Calculations with PBEsol, run in GPAW, provide the minimum optical phonon frequency, band gap and density of the 9 crystals that contain zinc in the table below.

```
crystal,structure,min. optical phonon at Γ (cm⁻¹),band gap (eV),density (g/cm³)
ZnNiSn2,P-3m1,121,0.00,8.06
MgZn4S5,I-4,93,2.31,3.73
Zn2SeS,P-4m2,78,1.57,4.85
ZnHg,WC type,73,0.00,11.66
ZnPb,WC type,70,0.00,9.58
ZnF2,rutile,61,3.38,4.93
LaZnAgAs2,P3m1,55,0.25,6.97
ZnHgSe2,P3m1,30,0.00,6.90
ZnCdHgSe3,P3m1,23,0.00,6.45
```

The lowest density belongs to MgZn4S5 (3.73 g/cm³), the highest density to ZnHg (11.66 g/cm³). The density and the band gap tend to move in opposite directions: a higher density usually comes with a smaller band gap. Compare LaZnAgAs2 with ZnCdHgSe3: the density is 6.97 g/cm³ for LaZnAgAs2 and 6.45 g/cm³ for ZnCdHgSe3, while the band gap is 0.25 eV and 0.00 eV. So the crystal with the higher density here has the larger band gap.